This table holds minimum direct gap and lattice parameter a for 16 crystals of space group Immm that contain sulfur, all calculated in VASP 6.6.1 at the r2SCAN level.

```
crystal   minimum direct gap (eV)  a (Å)
Hf2SN2                      2.507  3.495
Mg5Zn2S7                    1.735  3.647
MgCd2S3                     1.223  3.803
Mg5Se4S                     2.473  3.824
ZnPb2S3                     1.481  3.875
Ca2MgS3                     3.663  3.900
MgSn2S3                     0.878  3.916
MgPb2S3                     1.631  3.965
CdPb2S3                     1.572  4.058
Ca5Se4S                     2.801  4.167
Pb5Se2S3                    0.674  4.279
Ba3Se2S                     2.594  4.642
Ba5Se4S                     2.469  4.665
CaS2                        1.977  5.072
SrS2                        1.898  5.236
BaS2                        1.700  5.370
```

No clear link between lattice parameter a and minimum direct gap appears in these data.